I ran rev-vdW-DF2 calculations in CP2K for 11 films that contain tantalum. The table gives their density of states near the Fermi level and work function. The structures were not relaxed with the method used here. That step was done with PBEsol.

```
crystal	crystal structure	film	DOS within 0.2 eV of the Fermi level (states/eV per atom)	work function (eV)
Ta7Nb2W5(100)	–	11 Å, Nb at the surface	1.153	4.1
Ta2C(10-10)	CdI2 type	5.4 Å	0.969	3.9
TaW(100)	–	11 Å, W at the surface	0.954	4.3
Ta3MoC2(10-10)	–	11 Å, Mo at the surface	0.612	3.9
Ta3WC2(10-10)	–	11 Å, W at the surface	0.572	4.3
TaN(11-20)	WC type	5.9 Å	0.568	4.6
TaNbN2(100)	Imm2	8.8 Å	0.521	4.5
TaNb2C3(010)	Immm	4.4 Å	0.401	3.8
Ta2NbC3(10-10)	P-3m1	5.4 Å	0.369	4.6
TaB2(11-20)	P6/mmm	9.3 Å	0.282	5.1
HfTaNbC3(010)	Imm2	6.7 Å	0.218	3.7
```

The density of states near the Fermi level of Ta7Nb2W5(100) is the highest here, 1.153 states/eV per atom. The density of states near the Fermi level of HfTaNbC3(010) is the lowest, 0.218 states/eV per atom. Work function and density of states near the Fermi level don't seem to be related here in any clear way. 3 crystals in the table contain tungsten. Their mean density of states near the Fermi level is 0.893 states/eV per atom, against 0.492 states/eV per atom for the others.